Calculated densities of states near the Fermi level of crystals of space group P6_3/mmc

Calculations with WC, run in SIESTA 5.4.2, provide the densities of states near the Fermi level of the 15 crystals of space group P6_3/mmc listed below. All calculations start from geometries that had been relaxed with r2SCAN. The mean atomic mass is not a result of the calculations but follows directly from the chemical formula.

```
crystal  DOS within 0.2 eV of the Fermi level (states/eV per atom)  mean atomic mass (u)
Ni3Sn                                                         0.61                 73.70
Nb2AsC                                                        0.35                 68.19
Zr2AlC                                                        0.35                 55.36
SrCuAs                                                        0.08                 75.36
Nb2SbC                                                        0.56                 79.90
Co2Si                                                         0.90                 48.65
Nb2AlC                                                        0.40                 56.20
Nb2PC                                                         0.32                 57.20
Nb2AlN                                                        0.28                 56.70
Pt2Si                                                         0.38                139.41
Ru2Si                                                         1.34                 76.74
V2GaC                                                         0.57                 45.90
Nb2GaC                                                        0.44                 66.89
Nb2InC                                                        0.46                 78.16
Ni2Si                                                         0.57                 48.49
```

The density of states near the Fermi level is highest for Ru2Si, with 1.34 states/eV per atom, and lowest for SrCuAs, with 0.08 states/eV per atom. Knowing the density of states near the Fermi level of a crystal in the table gives little indication of its mean atomic mass. Averaged over the 4 crystals that contain silicon, the density of states near the Fermi level is 0.80 states/eV per atom. For the remaining crystals the average is 0.40 states/eV per atom.